Crystals of two elements, calculated band gaps

For 13 crystals of two elements, VASP 6.6.1 calculations at the r2SCAN level give the band gaps shown below. The structures used here were relaxed with r2SCAN+D3(BJ) in advance. Mean atomic masses are fixed by the formulas and need no calculation.

```json
[
  {"crystal": "VO4", "structure": "C2/c", "mean atomic mass (u)": 23.0, "band gap (eV)": 1.53},
  {"crystal": "CrO3", "structure": "Ama2", "mean atomic mass (u)": 25.0, "band gap (eV)": 2.00},
  {"crystal": "GeS2", "structure": "P6_3/mmc", "mean atomic mass (u)": 45.6, "band gap (eV)": 0.00},
  {"crystal": "SnO2", "structure": "CdI2 type", "mean atomic mass (u)": 50.2, "band gap (eV)": 2.49},
  {"crystal": "V2Se", "structure": "P4/nmm", "mean atomic mass (u)": 60.3, "band gap (eV)": 0.00},
  {"crystal": "SnS2", "structure": "CdI2 type", "mean atomic mass (u)": 60.9, "band gap (eV)": 1.76},
  {"crystal": "SiSe2", "structure": "Ibam", "mean atomic mass (u)": 62.0, "band gap (eV)": 2.06},
  {"crystal": "TaS2", "structure": "P6_3/mmc", "mean atomic mass (u)": 81.7, "band gap (eV)": 0.00},
  {"crystal": "TaS2", "structure": "CdI2 type", "mean atomic mass (u)": 81.7, "band gap (eV)": 0.00},
  {"crystal": "NbSe2", "structure": "P6_3/mmc", "mean atomic mass (u)": 83.6, "band gap (eV)": 0.00},
  {"crystal": "In2Se3", "structure": "R-3m", "mean atomic mass (u)": 93.3, "band gap (eV)": 0.29},
  {"crystal": "HgBr", "structure": "I4/mmm", "mean atomic mass (u)": 140.2, "band gap (eV)": 2.19},
  {"crystal": "BiI", "structure": "zinc blende", "mean atomic mass (u)": 167.9, "band gap (eV)": 0.00}
]
```

For the 3 crystals that contain oxygen, the mean band gap comes to 2.01 eV. The remaining crystals give 0.63 eV. Sorting by band gap leaves the mean atomic mass without a clear pattern.